Below are density of states near the Fermi level and distance to the site's neighbours for 8 bromine-doped crystals. The values were computed with r2SCAN, using the unnamed plane-wave code.

```
crystal,crystal structure,defect,DOS within 0.4 eV of the Fermi level (states/eV per atom),mean distance to neighbours (Å)
VO2,P4_2/mnm,"Br-doped, cell of 24 atoms",0.213,2.497
AlCd2AgTe4,Pmm2,"Br-doped, cell of 32 atoms",0.086,3.134
Nb3Se4,P6_3/m,"Br-doped, cell of 42 atoms",0.391,2.825
Ti3Se4,P6_3/m,"Br-doped, cell of 28 atoms",0.613,2.703
PdTe,NiAs type,"Br-doped, cell of 32 atoms",0.517,2.920
Cu3AsSe4,I-42m,"Br-doped, cell of 32 atoms",0.394,2.647
TaWMoS6,–,"Br-doped, sheet, cell of 45 atoms",0.244,2.653
LaNiO3,R-3c,"Br-doped, cell of 40 atoms",0.114,2.230
```

Br-doped AlCd2AgTe4 has the largest distance to the site's neighbours in the table (3.134 Å), Br-doped LaNiO3 the smallest (2.230 Å). No clear connection between distance to the site's neighbours and density of states near the Fermi level is apparent here.